## Point defects in crystals that contain titanium: defect formation energy and density of states near the Fermi level

Below are defect formation energy and density of states near the Fermi level of 12 point defects in crystals that contain titanium, all computed with r2SCAN in the unnamed plane-wave code.

| crystal | crystal structure | defect | defect formation energy (eV) | DOS within 0.4 eV of the Fermi level (states/eV per atom) |
|---|---|---|---|---|
| Ti6NO2 | P-31m | O vacancy, cell of 26 atoms | 5.7 | 0.62 |
| TiTaAl2 | P4/mmm | Al vacancy, cell of 31 atoms | 3.1 | 0.60 |
| Ti5Ir6Mo | Pm | H interstitial, cell of 25 atoms | 0.0 | 0.57 |
| Ti3WSi3Ge | Pm | Ge-on-W antisite, cell of 32 atoms | 1.2 | 0.52 |
| TiB | Pnma | H interstitial, cell of 33 atoms | -0.4 | 0.45 |
| HfTi3Si8 | C222 | Ti-on-Si antisite (next to 2 Hf, 9 Si and 3 Ti), cell of 36 atoms | 1.2 | 0.40 |
| ZrHf2Ti2N5 | C2/m | N vacancy (next to 2 Hf, 2 Ti and 2 Zr), cell of 29 atoms | 3.4 | 0.40 |
| ZrHfTi4N6 | C2/m | O interstitial, cell of 25 atoms | 1.1 | 0.35 |
| Ti3TaSi8 | Cm | C interstitial, cell of 25 atoms | 2.5 | 0.34 |
| TiPd5Si | P4/mmm | Pd-on-Si antisite, cell of 28 atoms | 2.9 | 0.31 |
| ZrTiSi4 | Amm2 | Si vacancy (site 4 of 4), cell of 29 atoms | 1.5 | 0.28 |
| TiTaNbC3 | Cm | Nb vacancy, +0.75% biaxial strain in the (10-10) plane, cell of 23 atoms | 5.4 | 0.22 |

Sorting by defect formation energy leaves the density of states near the Fermi level without a clear pattern.